# Work function and surface energy for a set of films with (010) faces that contain tin

Below are 9 films with (010) faces that contain tin with their work function and surface energy. I computed every value in VASP at the PBEsol level.

```
crystal         crystal structure    film  work function (eV)  surface energy (J/m²)
In3Sn(010)                     Cm  11.0 Å                 4.0                  0.323
InSn(010)                    C2/m  11.8 Å                 3.9                  0.440
CaSn(010)                    Cmcm  22.9 Å                 2.6                  0.451
HgSnPb2(010)                   Cm   3.4 Å                 4.1                  0.453
In5Sn(010)                   C2/m   6.8 Å                 4.1                  0.472
In2AuSn2(010)                Fmm2   7.3 Å                 4.2                  0.475
AgAu2Sn(010)                 Cmcm  10.2 Å                 4.6                  0.572
PdSn(010)                    Pnma   7.8 Å                 4.5                  1.234
Si3GeSnC3(010)                 Cm   3.4 Å                 4.8                  1.460
```

I find the largest work function for Si3GeSnC3(010) (4.8 eV) and the smallest work function for CaSn(010) (2.6 eV). Most crystals with a higher surface energy also come out with a larger work function.

CaSn(010) has a higher surface energy than In3Sn(010) (0.451 J/m² against 0.323 J/m²), yet its work function is smaller (2.6 eV against 4.0 eV). For CaSn(010) I get a surface energy of 0.451 J/m² and for HgSnPb2(010) one of 0.453 J/m², nearly the same. The work function, however, is 2.6 eV for CaSn(010) and 4.1 eV for HgSnPb2(010).